Using PySCF, the minimum direct gaps were calculated at the PBEsol level for 10 crystals of two elements, and the values are summarised in the following table. Structural relaxation had been performed separately, using PBE, before the properties were calculated. The mean atomic mass is not a calculated quantity but follows directly from the chemical formula.

```
crystal,structure,mean atomic mass (u),minimum direct gap (eV)
SiGe,Pmma,50,0.3
Si5Ge3,C2/c,45,0.6
InBr,CsCl type,97,1.0
TlBr,CsCl type,142,1.8
MgSe,rock salt,52,2.2
RbBr,CsCl type,83,3.8
ZrO2,P4_2/nmc,41,4.1
CsBr,CsCl type,106,4.1
PbF2,fluorite,82,4.4
HfO2,P4_2/nmc,70,4.8
```

Values of the minimum direct gap range from 0.3 eV for SiGe to 4.8 eV for HfO2. No clear relationship between the mean atomic mass and the minimum direct gap is apparent in this table.